This section reports the density and volume per atom of 12 crystals that contain scandium. The values were calculated with UPET 0.3.1, using PET-OMat-S. The mean atomic mass in the table is not a calculated result but follows from the chemical formula.

| crystal | structure | mean atomic mass (u) | density (g/cm³) | volume per atom (Å³) |
|---|---|---|---|---|
| Mg3ScGaO6 | R3m | 25.8 | 3.61 | 11.9 |
| LiScMn2O4 | Pmmm | 28.2 | 4.22 | 11.1 |
| YSc4N5 | I4/mmm | 33.9 | 4.60 | 12.2 |
| YSc2Ga3N6 | Cm | 39.3 | 5.63 | 11.6 |
| YScN2 | P-3m1 | 40.5 | 5.13 | 13.1 |
| NaScNi4Si2 | P-6m2 | 44.9 | 4.86 | 15.3 |
| LaSc2N3 | P-3m1 | 45.1 | 5.48 | 13.7 |
| Y2Sc2InN5 | R3m | 45.3 | 5.75 | 13.1 |
| ScNi2 | cubic Laves | 54.1 | 6.58 | 13.7 |
| Y2ScIn5N8 | Pm | 56.8 | 7.10 | 13.3 |
| ScCo6Ge6 | P6/mmm | 64.2 | 8.06 | 13.2 |
| SrScGa8 | C2/m | 69.0 | 5.63 | 20.4 |

The densities range from 3.61 g/cm³ for Mg3ScGaO6 to 8.06 g/cm³ for ScCo6Ge6. In general, the density is higher where the mean atomic mass is higher. Compare SrScGa8 and ScNi2: the mean atomic mass is higher for SrScGa8 (69.0 u against 54.1 u), whereas the density of SrScGa8 is lower (5.63 g/cm³ against 6.58 g/cm³). This does not follow the tendency. Because the atoms of SrScGa8 occupy more room (20.4 Å³ per atom against 13.7 Å³ for ScNi2), SrScGa8 is the less dense crystal, its heavier atoms notwithstanding.